**Computed densities of states near the Fermi level of selected crystals of space group P-3m1**

Calculations with PBE in CP2K were carried out for 12 crystals of space group P-3m1, and the resulting densities of states near the Fermi level are collected below. Relaxation of the structures had been carried out beforehand with rVV10. Mean atomic masses were determined from the formulae and are not outputs of the calculations.

```
crystal   DOS within 0.2 eV of the Fermi level (states/eV per atom)  mean atomic mass (u)
NbSn2S6                                                       0.293                    58
ReSn2S6                                                       0.287                    68
TaSn2S6                                                       0.262                    68
InAuB2C2                                                      0.361                    60
CrSe2                                                         0.582                    70
InHgB2C2                                                      0.321                    60
VSe2                                                          0.520                    70
ReTeSe                                                        0.712                   131
WSn2S6                                                        0.207                    68
SnTeSe                                                        0.526                   108
TiSe2                                                         0.285                    69
NbSe2                                                         0.643                    84
```

For ReTeSe, a density of states near the Fermi level of 0.712 states/eV per atom is obtained, the highest in the table. The lowest, 0.207 states/eV per atom, is obtained for WSn2S6. Crystals with a higher mean atomic mass tend to have a higher density of states near the Fermi level as well, though not without exceptions.

One departure from this is found for WSn2S6 compared with NbSn2S6. The mean atomic mass is higher for WSn2S6 (68 u against 58 u), but the density of states near the Fermi level is lower (0.207 states/eV per atom against 0.293 states/eV per atom). Although the mean atomic mass is almost equal for VSe2 and TiSe2 (70 u against 69 u), the density of states near the Fermi level differs clearly, at 0.520 states/eV per atom and 0.285 states/eV per atom. If the table is divided, the 6 crystals that contain selenium give a mean density of states near the Fermi level of 0.545 states/eV per atom, and the others give 0.288 states/eV per atom.